Each row of the table is one of 15 crystals that contain zirconium, and the columns give the mean nearest-neighbour distance, formation energy and density of states near the Fermi level. These numbers were not measured but calculated, with LDA in SIESTA.

| crystal | structure | mean nearest-neighbour distance (Å) | formation energy (eV/atom) | DOS within 0.2 eV of the Fermi level (states/eV per atom) |
|---|---|---|---|---|
| Zr2Hf3N5 | I4/mmm | 2.229 | -2.4075 | 0.30 |
| Zr2Hf2NbN5 | Cm | 2.207 | -2.2931 | 0.26 |
| Zr4NbN5 | R-3m | 2.243 | -2.2600 | 0.35 |
| Zr2InN | P6_3/mmc | 2.453 | -1.4686 | 0.38 |
| ZrPd2Si2 | I4/mmm | 2.453 | -0.8701 | 0.52 |
| ZrTi3Si3Ge | Pm | 2.506 | -0.8429 | 0.29 |
| ZrTi2VC4 | C2/m | 2.124 | -0.8115 | 0.28 |
| ZrPtSi2 | Pmn2_1 | 2.561 | -0.7955 | 0.27 |
| ZrCoSi2 | Pmn2_1 | 2.402 | -0.7736 | 0.44 |
| Zr2HfWSi4 | Pm | 2.528 | -0.7156 | 0.49 |
| ZrTiSi2 | Cmmm | 2.615 | -0.6106 | 0.53 |
| ZrTa3Si4 | Pm | 2.500 | -0.6051 | 0.48 |
| ZrTa2MoSi2 | Fmm2 | 2.584 | -0.5636 | 0.63 |
| ZrTa3Si4 | Pmm2 | 2.597 | -0.3724 | 0.43 |
| ZrTiMoC | P-6m2 | 2.331 | -0.2869 | 0.90 |

In this table, a higher formation energy mostly comes with a higher density of states near the Fermi level. We should read this as a tendency, since not every pair of crystals follows it. One exception is given by ZrPtSi2 and Zr4NbN5, with values of formation energy of -0.7955 eV/atom and -2.2600 eV/atom and values of density of states near the Fermi level of 0.27 states/eV per atom and 0.35 states/eV per atom. Here the crystal with the higher formation energy, ZrPtSi2, has the lower density of states near the Fermi level. Likewise, ZrTa3Si4 (Pmm2) and ZrPd2Si2 do not fit the tendency. The formation energy of ZrTa3Si4 (Pmm2) (-0.3724 eV/atom) is higher than that of ZrPd2Si2 (-0.8701 eV/atom), while the density of states near the Fermi level of ZrTa3Si4 (Pmm2) (0.43 states/eV per atom) is lower than the density of states near the Fermi level of ZrPd2Si2 (0.52 states/eV per atom). The formation energy spans a range from -2.4075 eV/atom for Zr2Hf3N5 up to -0.2869 eV/atom for ZrTiMoC. These are the lowest and highest values in the table.